**Crystals that contain oxygen: calculated Debye temperature, Young's modulus and Poisson's ratio**

The following table gives Debye temperature, Young's modulus and Poisson's ratio for 9 crystals that contain oxygen. The values were obtained with MACE-MPA-0, as implemented in MACE 0.3.16.

```
crystal     structure  elastic Debye temperature (K)  Young's modulus (GPa)  Poisson's ratio
MgGeO3            R32                         673.96                    234            0.264
BaTaAlPbO6      F-43m                         457.34                    223            0.272
K2NbRuO6        Fm-3m                         587.61                    210            0.277
Na2TaNbO6        P4mm                         490.22                    166            0.294
BaSrPb2O6       Fm-3m                         352.72                    140            0.276
BaSrZnTeO6      F-43m                         397.17                    132            0.297
MgZn2CuO4          Cm                         381.64                     90            0.374
Zn5CuO6          P31m                         354.30                     89            0.382
BaNaCuO2         C2/c                         229.07                     41            0.352
```

Crystals with a higher Poisson's ratio mostly have a lower Young's modulus. K2NbRuO6 and BaSrPb2O6 run against this tendency. The Poisson's ratio is 0.277 for K2NbRuO6 and 0.276 for BaSrPb2O6, but the Young's modulus of K2NbRuO6, 210 GPa, is higher than that of BaSrPb2O6, 140 GPa. Crystals that contain copper, 3 in this table, reach a mean Poisson's ratio of 0.369. The remaining crystals have a mean of 0.280.